Results for films that contain silicon: ionisation energy and minimum direct gap

Below you will find ionisation energy and minimum direct gap of 10 films that contain silicon. The numbers come from r2SCAN calculations run in VASP 6.6.1. The geometries were taken as relaxed with PBEsol, a different method from the one used for these results.

<table>
<tr><th>crystal</th><th>crystal structure</th><th>film</th><th>ionisation energy (eV)</th><th>minimum direct gap (eV)</th></tr>
<tr><td>HfSiO4(110)</td><td>I4_1/amd</td><td>9.3 Å</td><td>8.3</td><td>5.080</td></tr>
<tr><td>Lu2Si2O7(110)</td><td>C2/m</td><td>15.8 Å</td><td>7.0</td><td>4.839</td></tr>
<tr><td>SiGeO4(100)</td><td>Pmn2_1</td><td>8.3 Å</td><td>7.2</td><td>1.749</td></tr>
<tr><td>Ge2SiN4(010)</td><td>P2_1/m</td><td>7.6 Å</td><td>6.1</td><td>1.370</td></tr>
<tr><td>SiGe(001)</td><td>C2/m</td><td>20.1 Å, H-capped</td><td>4.8</td><td>1.211</td></tr>
<tr><td>SiTe2(110)</td><td>I-42d</td><td>20.0 Å</td><td>5.7</td><td>1.206</td></tr>
<tr><td>Si3C(100)</td><td>Pmn2_1</td><td>6.7 Å</td><td>4.8</td><td>0.585</td></tr>
<tr><td>CaMgSi(010)</td><td>Pnma</td><td>6.6 Å</td><td>3.7</td><td>0.362</td></tr>
<tr><td>NaAlSi(100)</td><td>P4/nmm</td><td>8.2 Å</td><td>3.4</td><td>0.337</td></tr>
<tr><td>Si5C(100)</td><td>I-4m2</td><td>7.1 Å, H-capped</td><td>4.2</td><td>0.280</td></tr>
</table>

In most cases a larger minimum direct gap goes along with a higher ionisation energy. Compare Lu2Si2O7(110) with SiGeO4(100): Lu2Si2O7(110) has the larger minimum direct gap, 4.839 eV against 1.749 eV, and still its ionisation energy is lower, 7.0 eV against 7.2 eV. HfSiO4(110) comes out on top for minimum direct gap with 5.080 eV, while Si5C(100) sits at the bottom with 0.280 eV. Crystals that contain oxygen (3 of them) average 3.889 eV in minimum direct gap, compared with 0.764 eV for the remainder.